The following 7 crystals of space group Fm-3m were calculated with r2SCAN in VASP, and the table reports their bulk modulus, Debye temperature and linear thermal expansion coefficient at 300 K.

| crystal | bulk modulus (GPa) | elastic Debye temperature (K) | linear thermal expansion at 300 K (×10⁻⁶/K) |
|---|---|---|---|
| Ba2ZrTiO6 | 171.8 | 576 | 9 |
| Ba2NbAlO6 | 175.9 | 575 | 9 |
| Ba2HfTiO6 | 177.8 | 543 | 8 |
| Ba2TiNbO6 | 179.0 | 571 | 8 |
| V3Mo | 213.4 | 290 | 7 |
| VMo3 | 257.3 | 458 | 5 |
| VCr3 | 263.9 | 558 | 6 |

Of all entries, Ba2ZrTiO6 shows the highest Debye temperature (576 K). At the other end stands V3Mo, with 290 K. There is a general tendency for the linear thermal expansion coefficient at 300 K to increase along with the Debye temperature, with some departures from it.

VMo3 and V3Mo run counter to this tendency. VMo3 has the higher Debye temperature of the two, 458 K against 290 K, but a smaller linear thermal expansion coefficient at 300 K, 5 ×10⁻⁶/K against 7 ×10⁻⁶/K. Of the crystals in the table, 3 contain vanadium. Their mean Debye temperature is 435 K, while that of the rest is 566 K.